## Point defects in crystals that contain cadmium: maximum shift of a host atom, outward shift of the neighbours and gap between filled and empty levels

This table holds calculated maximum shift of a host atom, outward shift of the neighbours and gap between filled and empty levels of 6 point defects in crystals that contain cadmium. Method: PBE, program: VASP.

```
crystal	crystal structure	defect	max. shift of a host atom (Å)	mean outward shift of neighbours (Å)	gap between filled and empty levels (eV)
Cd4TeSe2S	P3m1	Se vacancy (site 1 of 2), cell of 31 atoms	1.143	-0.212	0.46
Zn3Cd3TeS5	P3m1	Zn-on-Cd antisite (site 3 of 3), cell of 36 atoms	0.195	-0.152	0.13
Cd4HgS5	R3m	Hg-on-Cd antisite (site 4 of 4), cell of 30 atoms	0.025	0.022	0.43
Ga4CdAs4Se	R3m	Cd-on-Ga antisite (site 1 of 4), cell of 30 atoms	0.137	0.128	0.00
Cd5Te4S	R3m	Cd vacancy (site 2 of 5), cell of 29 atoms	0.296	0.129	0.00
HgCdTe2	R3m	Hg-on-Te antisite (next to 1 Cd and 3 Hg), cell of 28 atoms	0.452	0.149	0.00
```

Of all crystals here, the Hg-on-Te antisite in HgCdTe2 has the largest outward shift of the neighbours and the Se vacancy in Cd4TeSe2S the smallest. The gap between filled and empty levels and the outward shift of the neighbours tend to move in opposite directions: a larger gap between filled and empty levels mostly comes with a smaller outward shift of the neighbours. The Hg-on-Cd antisite in Cd4HgS5 does not fit this trend. Its gap between filled and empty levels is larger than that of the Zn-on-Cd antisite in Zn3Cd3TeS5 (0.43 eV against 0.13 eV), yet its outward shift of the neighbours is larger (0.022 Å against -0.152 Å).